We have now calculated the density and volume per atom for 13 crystals of two elements, using PBEsol+D3 in GPAW, and the results are collected in the table. The mean atomic mass is given by the formula of each crystal and is not an output of the calculations.

```
crystal  structure  density (g/cm³)  mean atomic mass (u)  volume per atom (Å³)
AgCl     rock salt             6.07                 71.66                  19.6
Ti3Sn        Fm-3m             6.55                 65.58                  16.6
CuO         P4/mmm             6.18                 39.77                  10.7
CuCl2       P4/mmm             3.10                 44.82                  24.0
CaC2        I4/mmm             2.33                 21.37                  15.2
TiSe     NiAs type             6.51                 63.42                  16.2
PtS       P4_2/mmc            10.52                113.57                  17.9
ZnS       wurtzite             4.32                 48.72                  18.7
TaSi2       P6_422             9.32                 79.04                  14.1
InP       wurtzite             4.88                 72.90                  24.8
MgSi        P4/mmm             2.64                 26.20                  16.5
WSi2        I4/mmm            10.08                 80.00                  13.2
Ti3Si        Fm-3m             4.93                 42.92                  14.5
```

Of the crystals in the table, PtS has the highest density, at 10.52 g/cm³, and CaC2 the lowest, at 2.33 g/cm³. On the whole, the density follows the mean atomic mass upward, although some crystals may not fit the trend. Compare ZnS with CuO. The mean atomic mass is higher for ZnS (48.72 u against 39.77 u), but the density of ZnS is lower (4.32 g/cm³ against 6.18 g/cm³). Although the atoms of ZnS are heavier than those of CuO, ZnS is less dense. Each atom in ZnS occupies 18.7 Å³, compared with 10.7 Å³ in CuO, and that larger volume accounts for the difference.